Calculated distance to the site's neighbours and change in volume per atom of niobium-doped crystals that contain nitrogen

The table below lists the distance to the site's neighbours and change in volume per atom of 7 niobium-doped crystals that contain nitrogen. All values were calculated with HSE06 in the unnamed plane-wave code.

```json
[
  {"crystal": "SiN2", "crystal structure": "Pa-3", "defect": "Nb-doped, cell of 48 atoms", "mean distance to neighbours (Å)": 2.07, "change in volume (%)": 3.021},
  {"crystal": "Ti2AlN", "crystal structure": "P6_3/mmc", "defect": "Nb-doped, cell of 32 atoms", "mean distance to neighbours (Å)": 2.15, "change in volume (%)": 0.491},
  {"crystal": "Zr5C3N2", "crystal structure": "R-3m", "defect": "Nb-doped, cell of 30 atoms", "mean distance to neighbours (Å)": 2.27, "change in volume (%)": -0.954},
  {"crystal": "Hf2InN", "crystal structure": "P6_3/mmc", "defect": "Nb-doped, cell of 32 atoms", "mean distance to neighbours (Å)": 2.25, "change in volume (%)": -0.661},
  {"crystal": "TaMoN", "crystal structure": "P4/nmm", "defect": "Nb-doped, cell of 24 atoms", "mean distance to neighbours (Å)": 2.22, "change in volume (%)": 0.009},
  {"crystal": "Si2N2O", "crystal structure": "Cmc2_1", "defect": "Nb-doped, cell of 40 atoms", "mean distance to neighbours (Å)": 1.95, "change in volume (%)": 2.557},
  {"crystal": "YZrN2", "crystal structure": "R-3m", "defect": "Nb-doped, cell of 28 atoms", "mean distance to neighbours (Å)": 2.32, "change in volume (%)": -0.878}
]
```

The largest distance to the site's neighbours in the table belongs to Nb-doped YZrN2 (2.32 Å), and the smallest belongs to Nb-doped Si2N2O (1.95 Å). In most cases, a larger change in volume per atom goes together with a smaller distance to the site's neighbours. Comparing Nb-doped SiN2 with Nb-doped Si2N2O shows an exception. The change in volume per atom of Nb-doped SiN2 is larger (3.021 % against 2.557 %), while its distance to the site's neighbours is larger (2.07 Å against 1.95 Å).